**A computational survey of volume per atom, formation energy and minimum direct gap in crystals of three elements**

This table collects r2SCAN+SOC results for the volume per atom, formation energy and minimum direct gap of 8 crystals of three elements. I performed the calculations with the unnamed code.

```json
[
  {"crystal": "Ca3SiS", "structure": "P3m1", "volume per atom (Å³)": 28.47, "formation energy (eV/atom)": -0.952, "minimum direct gap (eV)": 1.09},
  {"crystal": "LiGaS2", "structure": "I-42d", "volume per atom (Å³)": 19.98, "formation energy (eV/atom)": -1.214, "minimum direct gap (eV)": 3.62},
  {"crystal": "GaCuS2", "structure": "I-42d", "volume per atom (Å³)": 18.59, "formation energy (eV/atom)": -0.732, "minimum direct gap (eV)": 1.24},
  {"crystal": "MgHgTe2", "structure": "I-42d", "volume per atom (Å³)": 34.43, "formation energy (eV/atom)": -0.626, "minimum direct gap (eV)": 1.01},
  {"crystal": "GaAlP2", "structure": "P3m1", "volume per atom (Å³)": 20.42, "formation energy (eV/atom)": -0.627, "minimum direct gap (eV)": 2.03},
  {"crystal": "AgBSe2", "structure": "I-42d", "volume per atom (Å³)": 19.11, "formation energy (eV/atom)": -0.126, "minimum direct gap (eV)": 2.11},
  {"crystal": "MgWN2", "structure": "P6_3/mmc", "volume per atom (Å³)": 9.68, "formation energy (eV/atom)": -1.057, "minimum direct gap (eV)": 1.68},
  {"crystal": "IrGeP", "structure": "Pmn2_1", "volume per atom (Å³)": 15.91, "formation energy (eV/atom)": -0.526, "minimum direct gap (eV)": 0.62}
]
```

Sorting the crystals by volume per atom reveals no clear pattern in the minimum direct gap. In terms of volume per atom, MgHgTe2 (34.43 Å³) and MgWN2 (9.68 Å³) mark the two ends of the set.